Collected below are the net spin moment per atom and band gap on the k-point mesh of 10 crystals that contain manganese, obtained from r2SCAN calculations carried out with VASP. Before these calculations, all structures were relaxed with PBE+U. Zero stands for any gap under 0.1 eV. Strictly speaking, the mean atomic mass is not an outcome of the calculations but a consequence of the composition given by the formula.

```
crystal,mean atomic mass (u),net moment per atom (μB),gap on the k-point mesh (eV)
K3MgMn2F9 (P4/mmm),28,0.00,2.5
LiMnRhF6 (P4_2nm),31,0.56,1.7
MnAlCu2O5 (P6_3/mmc),32,0.59,0.0
Sr2ScMn3O7 (Pmmm),38,0.96,0.0
VMnTlF7 (Cmcm),44,0.60,0.7
SrTaMnO5 (C2/c),50,0.00,1.0
KTa2MnO7 (Pmc2_1),52,0.36,0.5
Mn2Ir2O7 (Fd-3m),55,0.55,0.0
BaLaMnO4 (Aem2),56,0.57,0.0
Ba3Ta2MnO9 (P-3m1),65,0.33,1.8
```

- A larger band gap on the k-point mesh generally goes along with a smaller net spin moment per atom in this table.
- Counter to this trend, the band gap on the k-point mesh of VMnTlF7 (0.7 eV) is larger than that of Mn2Ir2O7 (0.0 eV), and yet the net spin moment per atom of VMnTlF7 (0.60 μB) is larger than that of Mn2Ir2O7 (0.55 μB).
- A further exception is provided by LiMnRhF6 and KTa2MnO7. Although LiMnRhF6 has the larger band gap on the k-point mesh (1.7 eV against 0.5 eV), its net spin moment per atom is larger than that of KTa2MnO7 (0.56 μB against 0.36 μB).